Surface energy and mean nearest-neighbour distance computed for films with (110) faces

The table lists 12 films with (110) faces with their surface energy and mean nearest-neighbour distance. Every value comes from my MACE-MPA-0 calculations in MACE 0.3.16.

| crystal | crystal structure | film | surface energy (J/m²) | mean nearest-neighbour distance (Å) |
|---|---|---|---|---|
| TiCrN2(110) | P4/mmm | 4.2 Å | 1.2 | 2.0364 |
| WMoSi3Ge(110) | P4mm | 6.8 Å | 1.8 | 2.5619 |
| LiZnFe2As2(110) | Pmma | 3.8 Å | 1.0 | 2.4436 |
| CdO(110) | rock salt | 10.1 Å | 1.1 | 2.3258 |
| Si2N2O(110) | Cmc2_1 | 18.7 Å | 1.8 | 1.6689 |
| Mo(110) | bcc | 15.5 Å | 2.8 | 2.6995 |
| Li2LuMg(110) | Heusler | 5.0 Å | 0.7 | 3.1272 |
| ZnCu(110) | CsCl type | 8.4 Å | 1.0 | 2.5741 |
| MnAlCdCu(110) | P4mm | 4.0 Å | 1.1 | 2.6049 |
| MgAu(110) | CsCl type | 11.5 Å | 0.7 | 2.8380 |
| AlNi(110) | CsCl type | 12.2 Å | 1.6 | 2.4727 |
| W3Mo4(110) | C2/m | 8.6 Å | 3.2 | 2.6664 |

The spread in mean nearest-neighbour distance is set by Li2LuMg(110), at 3.1272 Å, and Si2N2O(110), at 1.6689 Å. As far as I can tell, knowing the mean nearest-neighbour distance of a crystal in this set tells you little about its surface energy.